## Selected oxygen interstitials in crystals that contain arsenic and their calculated defect formation energy and density of states near the Fermi level

The following table presents the defect formation energy and density of states near the Fermi level of 9 oxygen interstitials in crystals that contain arsenic, as calculated with PBEsol using VASP.

| crystal | crystal structure | defect | defect formation energy (eV) | DOS within 0.4 eV of the Fermi level (states/eV per atom) |
|---|---|---|---|---|
| CeAs | rock salt | O interstitial, cell of 33 atoms | −3.47 | 3.9 |
| HfMoAs2 | Imm2 | O interstitial, cell of 37 atoms | −2.41 | 0.3 |
| CaHfAs2 | R-3m | O interstitial, −0.5% biaxial strain in the (0001) plane, cell of 29 atoms | −2.04 | 0.2 |
| In4AsP3 | R-3m | O interstitial, cell of 33 atoms | −1.96 | 0.4 |
| Ga5Sb4As | R3m | O interstitial, cell of 31 atoms | −1.63 | 0.0 |
| TaSiAs | P4/nmm | O interstitial, cell of 25 atoms | −0.18 | 0.3 |
| InMo6As | Pm-3 | O interstitial, cell of 33 atoms | 0.84 | 0.6 |
| Ag3AsO4 | P-43n | O interstitial, cell of 33 atoms | 1.15 | 0.4 |
| Sr2CuAsO6 | Fm-3m | O interstitial, cell of 41 atoms | 2.80 | 0.4 |

The density of states near the Fermi level ranges from 0.0 states/eV per atom for the O interstitial in Ga5Sb4As to 3.9 states/eV per atom for the O interstitial in CeAs. No evident connection between the defect formation energy and the density of states near the Fermi level can be discerned in these data. The defect energies apply to neutral defects and are referenced to atoms exchanged with the pure elements.